This table covers 8 crystals with the hcp structure. The columns give Young's modulus, mean nearest-neighbour distance and lattice parameter c, calculated with PBEsol in SIESTA 5.4.2.

| crystal | Young's modulus (GPa) | mean nearest-neighbour distance (Å) | c (Å) |
|---|---|---|---|
| Fe | 494 | 2.382 | 3.8506 |
| Ru | 536 | 2.635 | 4.2536 |
| Pd | 123 | 2.723 | 4.5199 |
| Al | 62 | 2.844 | 4.6913 |
| Ag | 93 | 2.880 | 4.7207 |
| Li | 19 | 3.031 | 4.9727 |
| Hf | 147 | 3.091 | 4.9945 |
| Pb | 30 | 3.460 | 5.8704 |

Sorted by mean nearest-neighbour distance, the crystals show a mostly falling Young's modulus. A crystal with a larger mean nearest-neighbour distance usually has a lower Young's modulus. Hf does not follow this. Its mean nearest-neighbour distance is larger than that of Al, 3.091 Å against 2.844 Å. Yet its Young's modulus is higher: 147 GPa against 62 GPa. The Young's modulus is highest for Ru (536 GPa) and lowest for Li (19 GPa).